# Crystals of space group R-3m that contain sulfur: band gaps

For 12 crystals of space group R-3m that contain sulfur, we calculated the band gaps with HSE06, using VASP, and collect the results here. Structural relaxation was done separately, with PBEsol. The mean atomic mass column is taken from the formulas rather than computed.

| crystal | mean atomic mass (u) | band gap (eV) |
|---|---|---|
| RbYS2 | 59.62 | 3.248 |
| Mg2SeS | 39.91 | 2.884 |
| RbScS2 | 48.64 | 2.752 |
| LiScS2 | 29.00 | 2.452 |
| CaPbS2 | 77.85 | 2.397 |
| MgS2 | 29.48 | 2.125 |
| AgBiS2 | 95.24 | 1.808 |
| CdPbS2 | 95.93 | 1.431 |
| CdPb3S4 | 107.78 | 1.066 |
| Pb7Se3S4 | 129.68 | 0.715 |
| ZnPbS2 | 84.17 | 0.602 |
| AuSbS2 | 95.71 | 0.000 |

- On the whole, entries whose band gap is larger show a lower mean atomic mass.
- Compare RbYS2 and LiScS2: RbYS2 has the larger band gap, 3.248 eV against 2.452 eV, yet its mean atomic mass of 59.62 u is higher than the 29.00 u found for LiScS2.
- Averaged over the 5 entries that contain lead, the band gap is 1.242 eV. For the rest it is 2.181 eV.